Below are ionisation energy and surface energy for 15 films with (001) faces. Every value comes from PBEsol calculations done in GPAW.

```
crystal        crystal structure    film  ionisation energy (eV)  surface energy (J/m²)
NaBF4(001)                  Cmcm  13.7 Å                     9.2                    0.1
CsReN2F2(001)               C2/c   9.2 Å                     5.2                    0.1
NaBH4(001)              P4_2/nmc  14.5 Å                     6.7                    0.1
LiBr(001)              rock salt   8.3 Å                     6.6                    0.2
SnF2(001)               P4_12_12  10.3 Å                     5.5                    0.2
SrS(001)               rock salt   9.0 Å                     4.6                    0.4
SrO(001)               rock salt  15.4 Å                     3.7                    0.6
Ba2PbO4(001)              I4/mmm  13.3 Å                     4.1                    0.6
OsSe2(001)                  Pa-3   5.9 Å                     4.8                    1.3
TiGe2O6(001)                  C2   5.8 Å                     7.3                    1.5
HfO2(001)                 P2_1/c  10.3 Å                     7.1                    1.7
YNbO4(001)                  P2_1  10.6 Å                     3.6                    1.8
TaNO(001)                 P2_1/c  10.2 Å                     7.0                    1.9
Ta3N5(001)                  Cmcm  15.4 Å                     4.8                    1.9
SiO2(001)               P4_32_12   8.8 Å                     8.1                    2.0
```

Mean surface energy: 0.1 J/m² for the 3 crystals that contain fluorine, 1.2 J/m² for all others. Knowing the surface energy of a crystal here says little about its ionisation energy.